Here we collect 9 point defects in crystals that contain silicon. For each one the table gives the maximum gap near the Fermi level and substitution energy, calculated with r2SCAN using VASP 6.6.1.

| crystal | crystal structure | defect | max. gap near the Fermi level (eV) | substitution energy (eV) |
|---|---|---|---|---|
| RuSi | P2_13 | Tc-doped, cell of 32 atoms | 0.217 | 0.35 |
| SiGe9 | I-4m2 | Al-doped, cell of 30 atoms | 0.502 | 0.36 |
| Mg2Si | antifluorite | Ca-doped, cell of 24 atoms | 0.562 | −0.18 |
| SiB3 | Imma | Ge-doped, cell of 32 atoms | 1.089 | 3.32 |
| ZnBeSi2As4 | I-4 | In-doped, cell of 32 atoms | 1.448 | 1.43 |
| SiGeSn2O8 | Cmmm | In-doped, cell of 48 atoms | 2.204 | 1.81 |
| SiO2 | P3_221 | F-doped, cell of 27 atoms | 2.620 | 2.74 |
| MgSiN2 | R-3m | Zn-doped, cell of 28 atoms | 4.677 | 2.39 |
| Al2SiO5 | P-1 | Cd-doped, cell of 32 atoms | 5.236 | 8.17 |

Crystals with a larger maximum gap near the Fermi level tend to have a higher substitution energy as well, though not in every case. Compare In-doped SiGeSn2O8 with Ge-doped SiB3: In-doped SiGeSn2O8 has a larger maximum gap near the Fermi level (2.204 eV versus 1.089 eV), and still its substitution energy of 1.81 eV is lower than the 3.32 eV of Ge-doped SiB3. All defects here are neutral. Their energies refer to atoms exchanged with the pure elements.